For 8 crystals of space group P2/m, the minimum direct gaps were calculated with LAK using VASP and are given below. The crystal structures had previously been relaxed with PBEsol. The mean atomic mass follows from the composition and is therefore not a calculated result.

| crystal | minimum direct gap (eV) | mean atomic mass (u) |
|---|---|---|
| KSc2AgTe4 | 0.8 | 93 |
| Y6ScGaN8 | 0.9 | 48 |
| RbMg4ScAs4 | 1.0 | 53 |
| Y6ScInN8 | 1.1 | 50 |
| KSc2AgSe4 | 1.5 | 69 |
| KSc2AgS4 | 1.9 | 46 |
| HfTi2SiO8 | 2.3 | 36 |
| HfSiGe2O8 | 2.8 | 40 |

- In most cases, the mean atomic mass is lower where the minimum direct gap is larger.
- The tendency is not followed by KSc2AgSe4 and Y6ScGaN8. Although the minimum direct gap of KSc2AgSe4 is larger (1.5 eV against 0.9 eV), its mean atomic mass is higher than that of Y6ScGaN8 (69 u against 48 u).
- The minimum direct gap ranges from 0.8 eV for KSc2AgTe4 to 2.8 eV for HfSiGe2O8.
- A steady fall of the minimum direct gap is found along the series KSc2AgS4 1.9 eV, KSc2AgSe4 1.5 eV, KSc2AgTe4 0.8 eV, where only one element changes down a group.